Effective electron mass, effective hole mass, mean nearest-neighbour distance and density for crystals that contain sulfur

This table holds 8 crystals that contain sulfur. Its columns give the effective electron mass, effective hole mass, mean nearest-neighbour distance and density. All values came from PBE+D3(BJ) calculations in VASP 6.6.1.

```
crystal	electron mass (mₑ)	hole mass (mₑ)	mean nearest-neighbour distance (Å)	density (g/cm³)
Ga6In2Se5S3 (P3m1)	0.132	0.3	2.47	4.83
Ga4Se3S (Cm)	0.137	0.3	2.42	4.80
Sb2TeSI2 (Pmn2_1)	0.283	0.7	2.82	5.75
Sn3Se2S4 (Cm)	0.347	1.1	2.61	5.03
BeSnS2 (Cm)	0.476	0.5	2.20	4.05
HfSn2SeS5 (P3m1)	0.479	0.5	2.58	5.32
La4Te3S3 (R3m)	0.743	1.8	3.01	5.32
ZrPtS4 (P2/c)	1.124	0.5	2.44	5.73
```

A larger mean nearest-neighbour distance generally went with a higher density. This was a tendency, not a strict rule. Compare Sn3Se2S4 with ZrPtS4. The mean nearest-neighbour distance of Sn3Se2S4 was 2.61 Å, that of ZrPtS4 was 2.44 Å. The density came to 5.03 g/cm³ and 5.73 g/cm³. So the density of Sn3Se2S4 was lower, against the tendency. Among the crystals that contain tin, 3 in all, the density averaged 4.80 g/cm³. The remaining crystals averaged 5.29 g/cm³. The density ranged from 4.05 g/cm³ for BeSnS2 to 5.75 g/cm³ for Sb2TeSI2.